Computed distance to the site's neighbours and change in volume per atom for point defects in crystals that contain nickel

The following table gives calculated distance to the site's neighbours and change in volume per atom for 8 point defects in crystals that contain nickel. The calculations used PBEsol and were carried out in VASP 6.6.1.

| crystal | crystal structure | defect | mean distance to neighbours (Å) | change in volume (%) |
|---|---|---|---|---|
| NiO | R-3m | Cl-doped, cell of 28 atoms | 2.24 | 3.837 |
| Mn6Ni16Ge7 | Fm-3m | Pb-doped, cell of 29 atoms | 2.45 | 3.741 |
| NiAs2 | Pnnm | 12.5% Al | 2.52 | 2.993 |
| Ti2Ni | antifluorite | Ag-doped, cell of 24 atoms | 2.68 | 2.604 |
| NiPd2PtSi4 | Pm | 25% Au | 2.71 | 1.865 |
| Li4NiHg2Sn | R3m | Cu-doped, cell of 32 atoms | 2.70 | 0.684 |
| LaMgNi4 | F-43m | Li-doped, cell of 24 atoms | 2.94 | -0.949 |
| Ni3Sn2S2 | R-3m | 12.5% As | 2.66 | -1.441 |

- In most rows, a larger change in volume per atom is paired with a smaller distance to the site's neighbours. Treat this as a tendency, not a rule.
- When NiPd2PtSi4 with 25% Au and Ni3Sn2S2 with 12.5% As are compared, the tendency is reversed: NiPd2PtSi4 with 25% Au has the larger change in volume per atom, 1.865 % against -1.441 %, yet its distance to the site's neighbours is larger, 2.71 Å against 2.66 Å.
- The distance to the site's neighbours spans a range from 2.24 Å for Cl-doped NiO up to 2.94 Å for Li-doped LaMgNi4.